We consider 8 crystals of two elements. Their density of states near the Fermi level, volume per atom and density were computed in the unnamed code at the r2SCAN level and are listed below. The mean atomic mass is not a result of the calculations. It follows directly from the formula.

```
crystal	mean atomic mass (u)	DOS within 0.2 eV of the Fermi level (states/eV per atom)	volume per atom (Å³)	density (g/cm³)
PtIr3 (P-6m2)	192.9	1.3	14.5	22.024
Ir5Ru (C2/m)	177.0	0.8	14.1	20.880
La2C (R-3m)	96.6	0.7	28.2	5.681
LaPb3 (Cu3Au type)	190.1	0.6	30.3	10.419
HgTe (rock salt)	164.1	0.6	28.2	9.651
YGe (Cmcm)	80.8	0.5	22.7	5.900
RbAu5 (P6/mmm)	178.4	0.2	22.0	13.467
Si7C3 (R3m)	23.3	0.2	13.6	2.840
```

At the top of the range lies LaPb3, with a volume per atom of 30.3 Å³. At the bottom lies Si7C3, with 13.6 Å³. Here the volume per atom does not follow the mean atomic mass in any clear way. Compare Ir5Ru and RbAu5. Their mean atomic mass is nearly the same, 177.0 u and 178.4 u. Their volume per atom, however, differs clearly: 14.1 Å³ and 22.0 Å³.